Density, transverse speed of sound, longitudinal speed of sound and Young's modulus for crystals that contain tin

These are my GFN1-xTB results from tblite 0.8.0 for 9 crystals that contain tin, listing the density, transverse speed of sound, longitudinal speed of sound and Young's modulus of each.

| crystal | structure | density (g/cm³) | transverse speed of sound (km/s) | longitudinal speed of sound (km/s) | Young's modulus (GPa) |
|---|---|---|---|---|---|
| Si2Ge3Sn3 | Fmm2 | 4.92 | 2.264 | 4.6 | 67.47 |
| Si3Ge5Sn2 | Imm2 | 4.58 | 2.646 | 5.0 | 84.27 |
| Si4GeSn3 | P2 | 4.53 | 2.218 | 4.7 | 60.42 |
| Si3SnC4 | P-43m | 4.45 | 5.107 | 8.8 | 289.88 |
| Si5Sn3 | Cmm2 | 4.20 | 2.360 | 5.0 | 63.43 |
| Si5GeSn2 | Cmm2 | 3.96 | 2.829 | 5.3 | 82.69 |
| Si3Sn | Cmcm | 3.48 | 2.977 | 5.9 | 81.93 |
| Si5Sn | I-4m2 | 3.07 | 3.431 | 6.5 | 94.26 |
| Si7Sn | I-42m | 2.86 | 3.763 | 7.0 | 104.90 |

Si3SnC4 has the highest Young's modulus in the table at 289.88 GPa, and Si4GeSn3 has the lowest Young's modulus at 60.42 GPa. As a rough trend, the entries with a higher Young's modulus also have a higher transverse speed of sound. It doesn't hold for every pair. For Si3Ge5Sn2 I get a Young's modulus of 84.27 GPa and a transverse speed of sound of 2.646 km/s, for Si3Sn a Young's modulus of 81.93 GPa and a transverse speed of sound of 2.977 km/s, so Si3Ge5Sn2 has the higher Young's modulus but its transverse speed of sound is lower.